## Table of elastic constant C11, elastic constant C12, lattice parameter a and density: crystals with the fluorite structure

Listed below are 9 crystals with the fluorite structure together with their elastic constant C11, elastic constant C12, lattice parameter a and density. The values come from SevenNet-l3i5 calculations performed in SevenNet 0.13.0.

| crystal | C11 (GPa) | C12 (GPa) | a (Å) | density (g/cm³) |
|---|---|---|---|---|
| NiW2 | 203 | 240.50 | 5.77 | 14.729 |
| LuH2 | 106 | 62.68 | 5.02 | 9.277 |
| CoMo2 | 173 | 210.72 | 5.75 | 8.777 |
| ErH2 | 130 | 76.05 | 5.13 | 8.327 |
| CeO2 | 318 | 98.55 | 5.46 | 7.006 |
| CrH2 | 316 | 164.62 | 4.11 | 5.178 |
| LaH2 | 72 | 60.17 | 5.65 | 5.176 |
| CoSi2 | 203 | 171.60 | 5.37 | 4.947 |
| SiGe2 | 64 | 72.87 | 6.18 | 4.878 |

The highest elastic constant C11 in the table belongs to CeO2 (318 GPa), and the lowest to SiGe2 (64 GPa). Crystals with a higher elastic constant C12 tend to have a higher elastic constant C11 as well, although the trend is not without exceptions. A case that does not fit is the comparison of CoMo2 (elastic constant C12 210.72 GPa, elastic constant C11 173 GPa) with CeO2 (elastic constant C12 98.55 GPa, elastic constant C11 318 GPa), where the higher elastic constant C12 is accompanied by a lower elastic constant C11.